The table below lists the density and mean nearest-neighbour distance of 16 crystals of space group Cmc2_1, calculated at the MACE-MPA-0 level with MACE 0.3.16. Mean atomic masses are taken from the formulae rather than from the calculations.

| crystal | mean atomic mass (u) | density (g/cm³) | mean nearest-neighbour distance (Å) |
|---|---|---|---|
| B2O3 | 13.92 | 3.0 | 1.432 |
| Al2BN3 | 17.80 | 3.4 | 1.697 |
| RbKTe3 | 101.47 | 3.9 | 3.189 |
| YAl2N3 | 30.82 | 4.0 | 1.963 |
| NbAlO4 | 30.65 | 4.1 | 1.845 |
| Zn2CdS3 | 56.56 | 4.3 | 2.395 |
| Cs2TeSe2 | 110.27 | 4.3 | 3.053 |
| BaMnF4 | 44.71 | 4.3 | 2.222 |
| Ge2As2O | 62.22 | 4.6 | 2.098 |
| NaGe2N3 | 35.05 | 4.6 | 1.933 |
| MgCd2TeSe2 | 89.11 | 4.7 | 2.686 |
| Zn3SO2 | 43.37 | 5.0 | 2.060 |
| Sr2YInSe5 | 85.98 | 5.0 | 2.802 |
| Ga2BAs3 | 62.50 | 5.2 | 2.252 |
| MoAsP | 67.28 | 7.2 | 2.344 |
| GePbO2 | 77.96 | 7.4 | 1.988 |

The mean nearest-neighbour distance ranges from 1.432 Å for B2O3 to 3.189 Å for RbKTe3. A larger mean nearest-neighbour distance tends to go with a higher mean atomic mass, although not in every case. Compare Zn2CdS3 with GePbO2: mean nearest-neighbour distance 2.395 Å against 1.988 Å, mean atomic mass 56.56 u against 77.96 u. Here the larger mean nearest-neighbour distance comes with a lower mean atomic mass, contrary to the tendency. YAl2N3 and GePbO2 are almost level on mean nearest-neighbour distance, at 1.963 Å and 1.988 Å, yet the mean atomic mass is 30.82 u for the one and 77.96 u for the other.